Here we look at 6 films with (111) faces that contain tin. The table shows their ionisation energy, minimum direct gap, electron affinity and surface energy. We calculated these values with r2SCAN, using VASP.

```
crystal	crystal structure	film	ionisation energy (eV)	minimum direct gap (eV)	electron affinity (eV)	surface energy (J/m²)
Rb2SnCl6(111)	Fm-3m	17.5 Å	7.2	3.2	4.02	0.08
Cs2SnCl6(111)	Fm-3m	6.0 Å	7.1	3.5	3.59	0.09
Rb2SnBr6(111)	Fm-3m	12.3 Å	6.6	1.9	4.72	0.07
Cs2SnBr6(111)	Fm-3m	18.7 Å	6.5	2.0	4.59	0.08
Cs2SnI6(111)	Fm-3m	13.3 Å	5.9	0.7	5.20	0.07
Mg2Sn(111)	antifluorite	15.6 Å	3.4	1.3	2.94	0.51
```

The electron affinity and the surface energy tend to move in opposite directions. Where the electron affinity is larger, the surface energy is usually lower. A few crystals may not follow this.